**Effective electron mass and minimum direct gap of sheets that contain tellurium**

The table lists effective electron mass and minimum direct gap for 11 sheets that contain tellurium, calculated with GLLB-SC in GPAW. Geometry relaxation was done separately, with r2SCAN.

| crystal | electron mass (mₑ) | minimum direct gap (eV) |
|---|---|---|
| Al4TeSe2S | 0.498 | 2.8 |
| Al4TeSeS2 | 0.485 | 2.6 |
| ZnSnTe2 | 0.335 | 2.0 |
| BaIn2Te4 | 0.325 | 1.5 |
| Ga4TeSe2S | 0.228 | 2.4 |
| In4TeSe2S | 0.222 | 2.3 |
| In2TeSe | 0.198 | 2.1 |
| BaBi2Te4 | 0.145 | 2.3 |
| BaSb2Te4 | 0.136 | 1.9 |
| GeBiSbTe4 | 0.117 | 1.5 |
| GeSnBi4Te8 | 0.108 | 0.7 |

The effective electron mass ranges from 0.108 mₑ for GeSnBi4Te8 to 0.498 mₑ for Al4TeSe2S. The effective electron mass and the minimum direct gap tend to increase together across the table.

BaIn2Te4 and BaBi2Te4 go against this: BaIn2Te4 has the larger effective electron mass (0.325 mₑ against 0.145 mₑ), yet its minimum direct gap is smaller, 1.5 eV against 2.3 eV. ZnSnTe2 is another exception. Its effective electron mass is larger than that of In4TeSe2S (0.335 mₑ against 0.222 mₑ), yet its minimum direct gap is smaller than that of In4TeSe2S (2.0 eV against 2.3 eV). Mean effective electron mass: 0.123 mₑ for the 3 entries that contain bismuth, 0.303 mₑ for the rest.